The table below lists the mean nearest-neighbour distance and minimum optical phonon frequency of 10 crystals of three elements, and every value in it was calculated with PBE in the unnamed code.

| crystal | mean nearest-neighbour distance (Å) | min. optical phonon at Γ (cm⁻¹) |
|---|---|---|
| W2CO (Cc) | 2.164 | -88.70 |
| Zr2Hf3N5 (R-3m) | 2.271 | 83.20 |
| Ge5SnN8 (Pm) | 1.867 | 85.08 |
| InAuO (Cmme) | 2.156 | -27.88 |
| NbSiC2 (P6_3mc) | 1.967 | 84.23 |
| CoSbO3 (P4mm) | 1.947 | -183.65 |
| Si2Ge2Sn (R3m) | 2.467 | 43.08 |
| CaLiF3 (cubic perovskite) | 2.036 | -97.08 |
| Al5BiSb4 (I-4m2) | 2.708 | 41.72 |
| Au4N3F3 (C2) | 2.042 | -152.84 |

If we sort the table by mean nearest-neighbour distance, Al5BiSb4 comes out on top with 2.708 Å, and Ge5SnN8 sits at the bottom with 1.867 Å. For these crystals, the mean nearest-neighbour distance varies without any clear link to the minimum optical phonon frequency. Here is a point that often confuses beginners. When a table of phonon frequencies shows a negative number, it is reporting an imaginary frequency, and an imaginary frequency means that the structure is not stable in the form shown.